The table below lists the bulk modulus and Young's modulus of 13 crystals of three elements, calculated with PBEsol in the unnamed plane-wave code. Mean atomic masses were taken from the formulas, not from the calculations.

```json
[
  {"crystal": "YMnC (P4/nmm)", "mean atomic mass (u)": 52.0, "bulk modulus (GPa)": 110.0, "Young's modulus (GPa)": 133.5},
  {"crystal": "ZrTiGe (R3m)", "mean atomic mass (u)": 70.6, "bulk modulus (GPa)": 104.5, "Young's modulus (GPa)": 88.6},
  {"crystal": "CaSO4 (Pmn2_1)", "mean atomic mass (u)": 22.7, "bulk modulus (GPa)": 51.8, "Young's modulus (GPa)": 66.0},
  {"crystal": "MgPt2W (P4/mmm)", "mean atomic mass (u)": 149.6, "bulk modulus (GPa)": 194.9, "Young's modulus (GPa)": 274.2},
  {"crystal": "AgPdSn (I4/mmm)", "mean atomic mass (u)": 111.0, "bulk modulus (GPa)": 120.5, "Young's modulus (GPa)": 91.4},
  {"crystal": "NbPtMo2 (P4/mmm)", "mean atomic mass (u)": 120.0, "bulk modulus (GPa)": 259.8, "Young's modulus (GPa)": 208.2},
  {"crystal": "Ga3As2N (P3m1)", "mean atomic mass (u)": 62.2, "bulk modulus (GPa)": 83.1, "Young's modulus (GPa)": 100.5},
  {"crystal": "NbAl5Co4 (P4/mmm)", "mean atomic mass (u)": 46.4, "bulk modulus (GPa)": 182.7, "Young's modulus (GPa)": 277.1},
  {"crystal": "In2TeS (Pmn2_1)", "mean atomic mass (u)": 97.3, "bulk modulus (GPa)": 28.8, "Young's modulus (GPa)": 43.1},
  {"crystal": "Ti3CN2 (Immm)", "mean atomic mass (u)": 30.6, "bulk modulus (GPa)": 290.1, "Young's modulus (GPa)": 502.7},
  {"crystal": "Ti3TaMn4 (C2/m)", "mean atomic mass (u)": 68.0, "bulk modulus (GPa)": 213.7, "Young's modulus (GPa)": 237.8},
  {"crystal": "NaAgCl2 (Pmmn)", "mean atomic mass (u)": 50.4, "bulk modulus (GPa)": 36.9, "Young's modulus (GPa)": 31.0},
  {"crystal": "Zn2SeO (P-4m2)", "mean atomic mass (u)": 56.4, "bulk modulus (GPa)": 94.2, "Young's modulus (GPa)": 84.0}
]
```

Start with the extremes: the Young's modulus is highest for Ti3CN2, at 502.7 GPa, and lowest for NaAgCl2, at 31.0 GPa. There is a clear tendency in the table. Crystals whose Young's modulus is higher usually have a bulk modulus that is higher. An exception is NbAl5Co4: its Young's modulus is higher than that of NbPtMo2 (277.1 GPa against 208.2 GPa), yet its bulk modulus is lower (182.7 GPa against 259.8 GPa). Mean Young's modulus: 276.4 GPa for the 3 crystals that contain titanium, 130.9 GPa for all others.